The table below lists the elastic constant C12 and band gap of 7 crystals of space group I-4, as calculated with PBEsol in the unnamed code.

| crystal | C12 (GPa) | band gap (eV) |
|---|---|---|
| MgZnSiGeP4 | 58 | 1.2 |
| LiAl2AgSe4 | 39 | 2.0 |
| Na2AlGaS4 | 29 | 3.0 |
| Li2InBS4 | 30 | 3.0 |
| LiCdAgSiS4 | 51 | 1.7 |
| LiAl2AgTe4 | 30 | 1.8 |
| LiAl2AgS4 | 47 | 2.7 |

The elastic constant C12 ranges from 29 GPa for Na2AlGaS4 to 58 GPa for MgZnSiGeP4. On the whole, band gap and elastic constant C12 move in opposite directions across the table, although individual crystals depart from this. This does not hold for LiAl2AgS4 and LiAl2AgTe4. The band gap is 2.7 eV for LiAl2AgS4 and 1.8 eV for LiAl2AgTe4, while the elastic constant C12 is 47 GPa and 30 GPa, so the elastic constant C12 of LiAl2AgS4 is higher.